Calculations with PBEsol in GPAW were carried out for 7 crystals of space group P-3m1. The table gives the resulting basal-plane product of resistivity and mean free path, minimum optical phonon frequency, Debye temperature and c-axis Drude plasma energy.

```
crystal  basal-plane product of resistivity and mean free path (×10⁻¹⁶ Ω m²)  min. optical phonon at Γ (cm⁻¹)  elastic Debye temperature (K)  c-axis Drude plasma energy (eV)
NbMo2                                                                   7.01                            203.5                          431.0                              8.3
TaMo2                                                                   7.66                            165.9                          381.3                              7.9
AlCu2Ag                                                                 8.28                             73.7                          329.0                              7.0
AlCu2Ru                                                                 6.87                             96.4                          423.1                              4.8
AlCu2Pt                                                                 7.09                             74.3                          351.2                              4.4
TiTaN2                                                                  7.88                            195.1                          690.2                              3.9
Hf2TiC3                                                                26.20                            128.1                          608.9                              3.7
```

The highest Debye temperature in the table belongs to TiTaN2 (690.2 K), the lowest to AlCu2Ag (329.0 K). As a rule, the crystals whose Debye temperature is higher are also those whose minimum optical phonon frequency is higher. The tendency is not without exceptions. One departure from the trend concerns AlCu2Ru and TaMo2. With a Debye temperature of 423.1 K, AlCu2Ru lies above TaMo2 at 381.3 K, but its minimum optical phonon frequency, 96.4 cm⁻¹, is lower than that of TaMo2, 165.9 cm⁻¹.